# Computed refractive index and minimum direct gap for selected crystals that contain tin

In the table, 12 crystals that contain tin appear with their refractive index and minimum direct gap. Each value was calculated with r2SCAN in the unnamed plane-wave code.

```
crystal           structure  long-wavelength refractive index  minimum direct gap (eV)
SnO2                 C222_1                               1.7                     2.83
SnO2                 P6_222                               1.7                     2.67
CaSnO3                  R-3                               1.9                     4.10
BaCaSn2O6              Amm2                               2.0                     2.71
SnO2                 rutile                               2.0                     1.77
SnO2                   Pbcn                               2.1                     2.08
SrLi2SnS4             I-42m                               2.2                     2.98
Hf3SnO8               P-43m                               2.2                     4.75
SnPbO3                  R3m                               2.3                     3.00
SnPbO3     cubic perovskite                               2.4                     3.33
Ti3SnO8                Immm                               2.5                     2.21
ZrPtSn         half-Heusler                               3.9                     1.89
```

We found no clear connection between minimum direct gap and refractive index among these crystals.